**Band gap and maximum atomic spin moment of crystals of space group C2/m that contain oxygen**

The table below lists the band gap and maximum atomic spin moment of 11 crystals of space group C2/m that contain oxygen. All values were calculated with LDA using CP2K. The crystal structures were relaxed beforehand with PBEsol, a different method from the one used for these values.

| crystal | band gap (eV) | max. spin moment of an atom (μB) |
|---|---|---|
| La2MnAlO6 | 0.0 | 3.7 |
| Mn3Cd3O8 | 0.0 | 3.8 |
| V2FeO6 | 0.0 | 3.7 |
| NaVO2 | 0.0 | 1.6 |
| V2NiO6 | 0.3 | 1.4 |
| V2MnO6 | 0.4 | 4.4 |
| La2AlFeO6 | 0.6 | 4.1 |
| CrAgO2 | 0.7 | 2.8 |
| CuCrO2 | 1.1 | 2.8 |
| NaCrO2 | 1.4 | 2.9 |
| Ca2Ti2MnO8 | 1.9 | 2.9 |

If we compare the band gap with the maximum atomic spin moment, no clear pattern appears in this set of crystals. These results do not establish that each crystal can be made. A few of them exist only as entries on paper.